Table of net spin moments per atom for crystals that contain magnesium

This table covers 10 crystals that contain magnesium. Listed are net spin moments per atom, calculated at the LDA level with GPAW 26.7.0. Before the calculations, each structure was relaxed with PBEsol. The mean atomic mass needs no calculation. It is fixed by the formula.

| crystal | mean atomic mass (u) | net moment per atom (μB) |
|---|---|---|
| MgMnTe2 (P3m1) | 83.61 | 1.246 |
| MgFeO2 (P4/mmm) | 28.04 | 0.644 |
| MgMnGe (P4/nmm) | 50.62 | 0.587 |
| Mg3FeF8 (Cmmm) | 23.40 | 0.333 |
| MgVO3 (Cmcm) | 24.65 | 0.200 |
| MgV2ZnO6 (Amm2) | 28.76 | 0.200 |
| Mg4VN4 (P-43m) | 22.69 | 0.110 |
| Mg4ReN4 (P-43m) | 37.72 | 0.006 |
| CaMgMn2Bi4 (Pmm2) | 126.27 | 0.000 |
| MgMnTeSe (Cm) | 71.45 | 0.000 |

In this table, mean atomic mass and net spin moment per atom show no clear relation.